Density, volume per atom and formation energy of crystals that contain copper

Here are the calculated density, volume per atom and formation energy of 17 crystals that contain copper. Method: SevenNet-0, run in SevenNet 0.13.0. The mean atomic mass was not computed. It is taken from each formula.

| crystal | structure | density (g/cm³) | mean atomic mass (u) | volume per atom (Å³) | formation energy (eV/atom) |
|---|---|---|---|---|---|
| Ba2SrCaCu4Bi4 | C2/m | 7.13 | 124.4 | 29.0 | −0.547 |
| Cu6I3Br2F | P31m | 5.47 | 78.4 | 23.8 | −0.355 |
| SrMnCuAs2 | I-4m2 | 5.69 | 71.2 | 20.8 | −0.565 |
| CuGeP2 | Ama2 | 4.27 | 49.5 | 19.3 | 0.026 |
| Ga2Cu2Se3S | I4/mmm | 6.10 | 66.9 | 18.2 | −0.214 |
| CuAg2Sn | Heusler | 9.20 | 99.5 | 18.0 | 0.085 |
| Al3CuAg | P3m1 | 5.05 | 50.5 | 16.6 | −0.087 |
| Mn2Cu2SbAs | P2_1/m | 7.56 | 72.3 | 15.9 | 0.024 |
| Al8CuPtIr2 | C222 | 7.51 | 71.6 | 15.8 | −0.671 |
| Al5CuRu | P-6m2 | 4.71 | 42.8 | 15.1 | −0.197 |
| TiCu2Ir | F-43m | 11.24 | 91.8 | 13.6 | −0.354 |
| AlCu6Sn | Pmm2 | 8.14 | 65.9 | 13.4 | −0.092 |
| ScGaCu2O4 | P-3m1 | 5.18 | 38.2 | 12.2 | −1.860 |
| Cu2GeO4 | I4_1/amd | 5.41 | 37.7 | 11.6 | −0.989 |
| NiCu | P4/mmm | 8.96 | 61.1 | 11.3 | 0.025 |
| Mg5CuO6 | C2/m | 4.01 | 23.4 | 9.7 | −2.337 |
| Mg4CuO5 | I4/mmm | 4.15 | 24.1 | 9.6 | −2.265 |

Where the mean atomic mass is higher, the volume per atom is usually larger too. TiCu2Ir is an exception. Its mean atomic mass is higher than that of CuGeP2 (91.8 u against 49.5 u), but its volume per atom is smaller (13.6 Å³ against 19.3 Å³). Crystals that contain oxygen (4 of them) average 10.8 Å³ in volume per atom, the rest 17.8 Å³.

Some of these crystals exist only on paper. The calculations do not show whether they can all be made.